# Maximum gap near the Fermi level and maximum atomic spin moment of point defects in crystals that contain nitrogen

For 10 point defects in crystals that contain nitrogen, the maximum gap near the Fermi level and maximum atomic spin moment given below were obtained from r2SCAN+D3(BJ) calculations performed in VASP 6.6.1. Before these calculations, all structures were relaxed with PBEsol.

```
crystal	crystal structure	defect	max. gap near the Fermi level (eV)	max. spin moment of an atom (μB)
Mg3H3N	Pm-3m	N vacancy, cell of 55 atoms	2.5	0.024
Si3Ge3N8	Pm	Si vacancy (site 1 of 3), cell of 27 atoms	1.9	0.750
MgGeN2	P3m1	Ge-on-Mg antisite, cell of 36 atoms	0.6	0.000
Si3N4	P6_3/m	N vacancy (site 2 of 2), cell of 27 atoms	2.5	0.111
Na3NO3	I4cm	8.33% F	0.8	0.555
LiH2N	I-4	Li vacancy (14-fold site), cell of 31 atoms	3.3	0.209
AlN	wurtzite	N vacancy, cell of 35 atoms	3.0	0.049
Si5GeN8	Pm	20% Sb	0.6	0.285
Si2GeN4	Pm	Ge vacancy (site 2 of 2), cell of 27 atoms	2.6	0.746
Ge2SiN4	I-42d	Ga-doped, cell of 28 atoms	2.9	0.085
```

No clear relation between maximum atomic spin moment and maximum gap near the Fermi level is apparent in this table.